**Crystals of space group C2/m and their shear modulus and volume per atom**

We calculated the shear modulus and volume per atom of 8 crystals of space group C2/m with MACE-MPA-0, using MACE, and the results are listed below.

| crystal | shear modulus (GPa) | volume per atom (Å³) |
|---|---|---|
| ZrHfGe2O8 | 100.33 | 11.4 |
| Co2Rh | 109.35 | 12.3 |
| GdAlO3 | 61.60 | 13.3 |
| LaLuO3 | 34.25 | 14.8 |
| Al4Ga | 22.34 | 16.7 |
| Mn5CdS6 | 20.61 | 18.2 |
| CdPbTe2 | 17.58 | 32.0 |
| Sn3Pb4Te7 | 20.33 | 34.3 |

On the whole, a higher shear modulus goes with a smaller volume per atom in this table. Expect some exceptions. Not every pair follows this. For Co2Rh the shear modulus is 109.35 GPa and the volume per atom is 12.3 Å³. For ZrHfGe2O8 they are 100.33 GPa and 11.4 Å³. So the higher shear modulus here comes with the larger volume per atom.